For 14 films that contain silicon, the table reports the mean nearest-neighbour distance and minimum direct gap. All entries come from PBEsol calculations that we run in VASP.

```
crystal            crystal structure                     film  mean nearest-neighbour distance (Å)  minimum direct gap (eV)
SrAl2Si2(11-20)                    –   8 Å, Sr at the surface                                2.599                    0.790
MgSiAs2(11-20)                     –  10 Å, As at the surface                                2.364                    0.416
Si2Ge2SnC(100)                  Imm2                    3.6 Å                                2.128                    0.841
ZnSiCS(11-20)                      –    8 Å, S at the surface                                1.969                    0.956
TaSiC2(11-20)                    R3m                    6.4 Å                                1.886                    0.400
NaSi2N3(110)                  Cmc2_1                   14.3 Å                                1.815                    3.343
TiSiO4(100)                     Cmmm                   15.6 Å                                1.794                    0.917
MgSiN2(010)                   Pna2_1                    9.7 Å                                1.793                    3.153
CaLi2SiO4(100)                 I-42m                    7.6 Å                                1.789                    3.712
MgSiO3(100)                     Pnma                    7.4 Å                                1.780                    3.417
Mg2BeSi3N6(110)                    –  10 Å, Be at the surface                                1.764                    2.810
Si2Ge2AsN3O2(100)                  –  10 Å, As at the surface                                1.749                    1.443
SiO2(001)                     rutile                   12.1 Å                                1.726                    2.464
Sc2Si2O7(110)                   C2/m                   15.2 Å                                1.712                    4.164
```

The mean nearest-neighbour distance and the minimum direct gap run in opposite directions: where the mean nearest-neighbour distance is larger, the minimum direct gap is usually smaller. The trend does not hold for NaSi2N3(110) and Si2Ge2AsN3O2(100). Although the mean nearest-neighbour distance of NaSi2N3(110) is larger (1.815 Å against 1.749 Å), its minimum direct gap is larger (3.343 eV against 1.443 eV). The trend also fails for CaLi2SiO4(100) relative to SiO2(001). For CaLi2SiO4(100) we obtain a mean nearest-neighbour distance of 1.789 Å and a minimum direct gap of 3.712 eV, and for SiO2(001) the values are 1.726 Å and 2.464 eV. Thus CaLi2SiO4(100) has the larger mean nearest-neighbour distance but the larger minimum direct gap. Although the mean nearest-neighbour distance of TiSiO4(100) (1.794 Å) is close to that of Mg2BeSi3N6(110) (1.764 Å), their minimum direct gap differs clearly, at 0.917 eV and 2.810 eV.